# Formation energy and volume per atom of crystals of space group R3m

The values in the table are computed ones: the formation energy and volume per atom of 15 crystals of space group R3m, from LDA runs in CP2K 2026.2.

```
crystal        formation energy (eV/atom)  volume per atom (Å³)
Ga3In2As4P                          -0.27                  23.8
Tl3AsSe3                            -0.24                  26.9
Al2GaIn2N5                          -0.85                  12.4
Zr4N3                               -1.94                  13.2
Cu3AsSe3S                           -0.18                  19.9
Ga3In2As2N3                         -0.26                  16.3
MgSiN2                              -1.12                  10.7
Cd2SnPb2Te5                         -0.30                  29.5
InSb3Se6                            -0.30                  25.2
CsKSI3Br3                           -1.12                  33.4
CrAgTeSe                            -0.13                  22.0
GaBSb2                               0.28                  22.4
Ga4InSb5                            -0.12                  29.0
GaInSe2                             -0.51                  25.9
ScInGe2Sb2Te8                       -0.33                  28.7
```

In the formation energy column the two ends are GaBSb2 and Zr4N3: GaBSb2 has the highest formation energy with 0.28 eV/atom, and Zr4N3 the lowest formation energy with -1.94 eV/atom. In this table the volume per atom and the formation energy show no clear relation to each other. For the 4 crystals that contain nitrogen, the formation energy averages -1.04 eV/atom, compared with -0.29 eV/atom for all the others.